Data set: crystals that contain bismuth and their band gap and longitudinal speed of sound

Each row of the table is one of 6 crystals that contain bismuth. The columns give band gap and longitudinal speed of sound, calculated with HSE06 and the unnamed program.

```
crystal	band gap (eV)	longitudinal speed of sound (km/s)
BiSb7 (R3m)	0.00	3.1
BaSrLi2Bi2 (P-3m1)	1.01	3.3
Ba2SrCaLi4Bi4 (C2/m)	0.79	3.3
BaCaLi2Bi2 (P-3m1)	0.69	3.4
CuBiO2 (R-3m)	1.70	4.4
Ca2ScBiO6 (R-3)	4.07	6.5
```

Next we compare the longitudinal speed of sound with the band gap. Crystals with a higher longitudinal speed of sound mostly have a larger band gap as well. An exception to the trend: BaCaLi2Bi2 has a higher longitudinal speed of sound than BaSrLi2Bi2 (3.4 km/s against 3.3 km/s), but a smaller band gap (0.69 eV against 1.01 eV). For Ca2ScBiO6 the longitudinal speed of sound is 6.5 km/s, the highest value in the table. For BiSb7 it is 3.1 km/s, the lowest value. Of the crystals in the table, 3 contain lithium. Their average longitudinal speed of sound is 3.3 km/s. For the remaining crystals the average is 4.7 km/s.

These results do not show which crystals can actually be made. Some of the crystals are known only from calculations.